The following table gives calculated values of maximum atomic spin moment and maximum gap near the Fermi level for 9 point defects in crystals that contain nitrogen. All calculations used PBE and were run in CP2K. The geometries used here come from an earlier relaxation with PBEsol.

```
crystal    crystal structure                                                                     defect  max. spin moment of an atom (μB)  max. gap near the Fermi level (eV)
Si3Ge3N8                  R3                                                                    12.5% C                              0.75                                0.95
SiGe5N8                   Pm                                 Ge vacancy (site 3 of 5), cell of 27 atoms                              1.15                                1.44
Si5GeN8                   Pm                                  N vacancy (site 2 of 8), cell of 27 atoms                              0.63                                1.51
ScAl2N3                 P3m1                                               Sc vacancy, cell of 23 atoms                              0.83                                1.56
Zr3N4                  I-43d                                               Zr vacancy, cell of 27 atoms                              0.55                                1.64
AlN                 wurtzite  Al interstitial, +1% biaxial strain in the (0001) plane, cell of 37 atoms                              0.48                                1.85
Sr2CN2Cl2               C2/m                                                                      25% S                              0.39                                1.95
ZnN2O6                  Pa-3                                                 In-doped, cell of 36 atoms                              0.09                                3.20
Li2PNO2               Cmc2_1                                                 Ge-doped, cell of 36 atoms                              0.39                                5.30
```

The maximum gap near the Fermi level and the maximum atomic spin moment tend to run in opposite directions: where the maximum gap near the Fermi level is larger, the maximum atomic spin moment is usually smaller. The trend does not hold for every pair. The Ge vacancy in SiGe5N8 has the larger maximum gap near the Fermi level (1.44 eV against 0.95 eV), yet its maximum atomic spin moment is larger than that of Si3Ge3N8 with 12.5% C (1.15 μB against 0.75 μB).